Table of calculated density of states near the Fermi level and work function: films with (100) faces that contain germanium

The table below lists the density of states near the Fermi level and work function of 17 films with (100) faces that contain germanium. All values were calculated with PBE in CP2K.

```
crystal             crystal structure                     film  DOS within 0.2 eV of the Fermi level (states/eV per atom)  work function (eV)
Hf3Ge2(100)                    P4/mbm                    3.6 Å                                                      1.383                 4.0
PdIrGe(100)                    P4/nmm                    3.9 Å                                                      0.951                 4.9
CoPtGe2(100)                   Pmn2_1                    7.2 Å                                                      0.756                 4.6
Co3PdGe4(100)                    C2/m                   17.3 Å                                                      0.705                 4.5
HfPtGe2(100)                   Pmn2_1                    7.7 Å                                                      0.667                 4.2
PtGe2(100)                       Pnnm                    5.8 Å                                                      0.633                 4.6
NbMnGe4(100)                        –   8 Å, Ge at the surface                                                      0.628                 4.5
ZrTiSi3Ge(100)                     C2                    6.6 Å                                                      0.588                 4.3
NiRuGe2(100)                     P2_1                    9.5 Å                                                      0.578                 4.5
NiIrSiGe(100)                  Pmn2_1                    3.5 Å                                                      0.559                 4.7
Ni3Pd5Ir2Ge10(100)                  –   9 Å, Ir at the surface                                                      0.534                 4.6
Ti2WSi3Ge3(100)                     –   8 Å, Ge at the surface                                                      0.516                 4.8
NiPdGe2(100)                        –   9 Å, Ni at the surface                                                      0.501                 4.4
TaWSi2Ge2(100)                   C2/m                   16.4 Å                                                      0.485                 4.2
Ni4Si3Ge(100)                       –  10 Å, Ge at the surface                                                      0.426                 4.7
ZnAuGe2(100)                   Pmn2_1                    6.0 Å                                                      0.342                 4.4
LaSiGe(100)                     I-4m2                    4.3 Å                                                      0.260                 3.0
```

In this table, the work function and the density of states near the Fermi level show no clear relation to each other. At the upper end of the density of states near the Fermi level values is Hf3Ge2(100), with 1.383 states/eV per atom. At the lower end is LaSiGe(100), with 0.260 states/eV per atom.